The table below gives electron affinity, mean nearest-neighbour distance and minimum direct gap for 12 films that contain fluorine, calculated with PBEsol using GPAW.

| crystal | crystal structure | film | electron affinity (eV) | mean nearest-neighbour distance (Å) | minimum direct gap (eV) |
|---|---|---|---|---|---|
| PbF2(001) | Pnma | 3.8 Å | 2.30 | 2.282 | 4.559 |
| GaF3(10-10) | R-3c | 4.3 Å | 5.67 | 1.868 | 4.255 |
| MgF2(001) | rutile | 10.7 Å | 1.73 | 1.940 | 6.087 |
| BaSrF4(100) | P4/nmm | 8.4 Å | 0.89 | 2.485 | 5.599 |
| SnF2(001) | P2_12_12_1 | 16.3 Å | 2.33 | 2.076 | 3.820 |
| PtF4(100) | Fdd2 | 13.9 Å | 7.65 | 1.904 | 0.945 |
| LuF3(0001) | P-3c1 | 3.4 Å | 2.49 | 2.232 | 6.177 |
| PbBrF(100) | P4/nmm | 10.4 Å | 3.36 | 2.611 | 2.759 |
| CaF2(111) | fluorite | 15.6 Å | 1.26 | 2.343 | 7.054 |
| SrF2(111) | fluorite | 13.3 Å | 1.26 | 2.483 | 6.572 |
| YOF(0001) | R-3m | 12.5 Å | 1.79 | 2.283 | 4.732 |
| NaTlGeF6(110) | F-43m | 11.7 Å | 2.37 | 1.969 | 5.229 |

Of the crystals listed, PtF4(100) has the largest electron affinity (7.65 eV) and BaSrF4(100) the smallest (0.89 eV). The minimum direct gap and the electron affinity mostly move in opposite directions: a larger minimum direct gap usually comes with a smaller electron affinity. Compare LuF3(0001) with YOF(0001). Although LuF3(0001) has the larger minimum direct gap (6.177 eV, against 4.732 eV), its electron affinity of 2.49 eV is larger than the 1.79 eV of YOF(0001).